# Calculated volume per atom, formation energy and density of states near the Fermi level for crystals of three elements

This table collects calculated volume per atom, formation energy and density of states near the Fermi level for 8 crystals of three elements. The method throughout is PBEsol, and the program is VASP. The mean atomic mass is not a result of the calculations. It follows directly from the chemical formula.

| crystal | volume per atom (Å³) | formation energy (eV/atom) | mean atomic mass (u) | DOS within 0.2 eV of the Fermi level (states/eV per atom) |
|---|---|---|---|---|
| Ni2AgRh (P3m1) | 12.94 | 0.207 | 82.04 | 1.5 |
| PdMoSi (half-Heusler) | 16.70 | 0.269 | 76.82 | 0.9 |
| Ni2CuSn (F-43m) | 12.89 | -0.093 | 74.91 | 0.5 |
| Au2PdSn (Heusler) | 17.51 | -0.152 | 154.77 | 0.5 |
| HfTiGe2 (Amm2) | 16.89 | -0.530 | 92.90 | 0.5 |
| Al3Ni2Cu (Pm) | 12.61 | -0.263 | 43.65 | 0.4 |
| Cu3Au3Sn2 (Amm2) | 16.52 | -0.027 | 127.37 | 0.3 |
| ReTcO6 (P4/mmm) | 13.13 | -1.593 | 47.40 | 0.2 |

The volume per atom and the mean atomic mass tend to go together here. Where the volume per atom is larger, the mean atomic mass is mostly higher as well. PdMoSi and Ni2AgRh show an exception. The volume per atom is larger for PdMoSi (16.70 Å³, against 12.94 Å³ for Ni2AgRh), yet the mean atomic mass of PdMoSi is lower: 76.82 u against 82.04 u. Of the crystals listed, Au2PdSn has the largest volume per atom, at 17.51 Å³, and Al3Ni2Cu has the smallest volume per atom, at 12.61 Å³.